# Computed minimum direct gap, effective hole mass and volume per atom for a set of crystals that contain titanium

The table below lists the minimum direct gap, effective hole mass and volume per atom of 10 crystals that contain titanium, as calculated with TPSS in VASP. No calculation is needed for the mean atomic mass, since it follows from the formula alone.

```
crystal	minimum direct gap (eV)	hole mass (mₑ)	volume per atom (Å³)	mean atomic mass (u)
MgTiO3 (R3c)	3.6	1.82	10.3	24.0
Zr2HfTiO8 (P1)	2.9	2.87	11.3	44.7
HfTiO4 (I4_1md)	2.6	2.13	11.6	48.4
HfTiPb2O6 (Fm-3m)	2.5	0.45	13.1	73.7
BaCaTi2O6 (Amm2)	2.3	1.31	12.3	36.9
HfTiSn2O6 (Fm-3m)	1.8	0.37	13.0	56.0
PbTiO3 (cubic perovskite)	1.6	0.43	12.2	60.6
TiSiO4 (Cmmm)	1.1	1.76	9.3	23.3
Sr2TiPbO6 (P4/mmm)	1.0	0.55	13.9	52.6
TiSiC2 (P3m1)	1.0	0.34	11.7	25.0
```

Across the table, crystals with a larger minimum direct gap mostly have a larger effective hole mass as well, although the link is not strict. The comparison between HfTiPb2O6 and TiSiO4 departs from this pattern, since HfTiPb2O6 has the larger minimum direct gap, 2.5 eV against 1.1 eV, while its effective hole mass is smaller, 0.45 mₑ against 1.76 mₑ. A mean effective hole mass of 0.48 mₑ is found for the 3 crystals that contain lead, and one of 1.51 mₑ for the remaining crystals.

These calculations leave open whether all the crystals can be made, since some of them have so far existed only on paper.